### Data on minimum optical phonon frequency and density for crystals of space group Pmm2

We report the calculated minimum optical phonon frequency and density of 12 crystals of space group Pmm2. All values come from PET-OMAD-S runs in UPET.

```
crystal     min. optical phonon at Γ (cm⁻¹)  density (g/cm³)
ZrHf2Nb                               38.02           10.772
Al2B2PN3                              97.69            3.233
Al8CuRuMo2                            38.89            4.519
Ta3NbSi4                              51.64            9.933
GaAg6Sb                               56.87            9.935
CuIrMo2                               91.07           13.278
HfTa2NbC4                             91.91           12.584
Ga5SbAs6                              35.38            5.240
GaCu6Pb                               67.89           10.159
GaInSbAs                              49.70            5.580
TiTa2VSi4                            104.88            8.130
In3Ag3BiSb                            17.47            8.878
```

Across these crystals, the minimum optical phonon frequency does not follow the density in any evident way. A mean minimum optical phonon frequency of 39.86 cm⁻¹ is found for the 4 crystals that contain antimony, against 72.75 cm⁻¹ for all others.